### Crystals of the WC type, with computed c-axis product of resistivity and mean free path, c-axis Drude plasma energy and Fermi velocity

Listed below are the c-axis product of resistivity and mean free path, c-axis Drude plasma energy and Fermi velocity of 6 crystals of the WC type. None of the values is taken from experiment: each was calculated with LDA (VWN), with FLEUR MaX-R8.1 used for the runs. All structures used here had been relaxed beforehand, with PBEsol.

| crystal | c-axis product of resistivity and mean free path (×10⁻¹⁶ Ω m²) | c-axis Drude plasma energy (eV) | mean Fermi velocity (×10⁵ m/s) |
|---|---|---|---|
| MoP | 8.8 | 6.130 | 6.29 |
| CuPt | 12.4 | 5.209 | 7.31 |
| MoSb | 13.7 | 4.724 | 5.21 |
| CuIr | 7.8 | 4.376 | 3.03 |
| MoC | 18.4 | 3.964 | 5.66 |
| WC | 27.0 | 3.285 | 5.33 |

On the whole, a larger c-axis product of resistivity and mean free path is accompanied by a lower c-axis Drude plasma energy, though some exceptions occur. An exception to this is found in CuPt and CuIr. The c-axis product of resistivity and mean free path of CuPt is larger (12.4 ×10⁻¹⁶ Ω m² against 7.8 ×10⁻¹⁶ Ω m²), yet its c-axis Drude plasma energy is higher, at 5.209 eV compared with 4.376 eV.